## Overview of the calculated Poisson's ratio and bulk modulus of crystals that contain scandium

For 10 crystals that contain scandium, the Poisson's ratio and bulk modulus were calculated with PET-OMat-S. The calculations were performed with UPET 0.3.1, and the results are collected in the table.

```
crystal	structure	Poisson's ratio	bulk modulus (GPa)
KScGa8	C2/m	0.318	47
Lu3Sc5S	P-62m	0.265	52
Sc3B5N8	C2	0.284	111
Sc3AlN4	P-43m	0.336	147
Sc2Al2GaN5	Imm2	0.305	158
Y2Sc3In3N8	Pm	0.236	163
Sc2GaN3	I4/mmm	0.220	189
Sc5AlInN7	Cm	0.226	190
Sc2AlN3	P-3m1	0.232	208
Sc2AlN3	Immm	0.216	209
```

In general, a higher Poisson's ratio is accompanied by a lower bulk modulus. This trend is not followed by Sc3AlN4 and Lu3Sc5S. For Sc3AlN4, the Poisson's ratio is 0.336 and the bulk modulus is 147 GPa, while for Lu3Sc5S they are 0.265 and 52 GPa. Thus the Poisson's ratio of Sc3AlN4 is higher, but its bulk modulus is higher. The Poisson's ratio is highest for Sc3AlN4 (0.336) and lowest for Sc2AlN3 (Immm) (0.216).